Calculated values of work function and density of states near the Fermi level are reported here for 10 films with (010) faces. They were obtained with GPAW 26.7.0 at the LDA level. Prior to these calculations, the geometries were optimised with r2SCAN.

```
crystal       crystal structure    film  work function (eV)  DOS within 0.2 eV of the Fermi level (states/eV per atom)
Si6GeC(010)                  Cm   7.3 Å                4.98                                                       0.22
CrB4(010)                  Pnnm  10.9 Å                6.15                                                       0.31
NiGe(010)                  Pnma   6.9 Å                4.85                                                       0.50
IrGe(010)                  Pnma   7.1 Å                4.97                                                       0.52
YWO4(010)                  Cmmm  13.8 Å                4.38                                                       0.53
TaNbAsP(010)               Imm2   6.8 Å                4.94                                                       0.55
CaGaPt(010)                Pnma   8.8 Å                3.79                                                       0.56
TiPtGe2(010)             Pmc2_1  12.9 Å                5.10                                                       0.69
YNiC2(010)                 Amm2   4.5 Å                4.34                                                       0.72
VW3(010)                   Cmmm  11.1 Å                5.05                                                       0.79
```

Across the table, the work function is largest for CrB4(010) (6.15 eV) and smallest for CaGaPt(010) (3.79 eV). The work function and the density of states near the Fermi level do not appear to be correlated in any obvious way for these crystals. Although the work function is nearly identical for Si6GeC(010) (4.98 eV) and VW3(010) (5.05 eV), their densities of states near the Fermi level differ markedly, at 0.22 states/eV per atom and 0.79 states/eV per atom.